Change in volume per atom and distance to the site's neighbours in a set of point defects in crystals that contain ruthenium

The following table covers 9 point defects in crystals that contain ruthenium. Their change in volume per atom and distance to the site's neighbours are not measured values but results of CHGNet 0.3.0 calculations that I carried out with the chgnet package.

| crystal | crystal structure | defect | change in volume (%) | mean distance to neighbours (Å) |
|---|---|---|---|---|
| SrRuO3 | Imma | 8.33% N | 0.068 | 1.87 |
| RuO2 | rutile | 25% F | 4.737 | 2.15 |
| LiGa4Ru | P4/mmm | Mn-doped, cell of 24 atoms | -0.774 | 2.57 |
| Al2Ru | Fddd | 25% Mn | -0.512 | 2.65 |
| Co5Ir5Ru2 | P3m1 | 16.7% Pt | 0.354 | 2.65 |
| AlRu | CsCl type | 12.5% Sb | 3.274 | 2.66 |
| PtRu3 | P-6m2 | 4.17% Ag, −1% biaxial strain in the (0001) plane | 0.705 | 2.75 |
| RuSe2 | Pnnm | 6.25% I | 2.058 | 2.75 |
| NiRuMo6 | Pm-3 | Mn-doped, cell of 32 atoms | 0.029 | 2.76 |

RuO2 with 25% F has the largest change in volume per atom in the table, at 4.737 %, while Mn-doped LiGa4Ru has the smallest, at -0.774 %. The distance to the site's neighbours does not follow the change in volume per atom in any evident way here.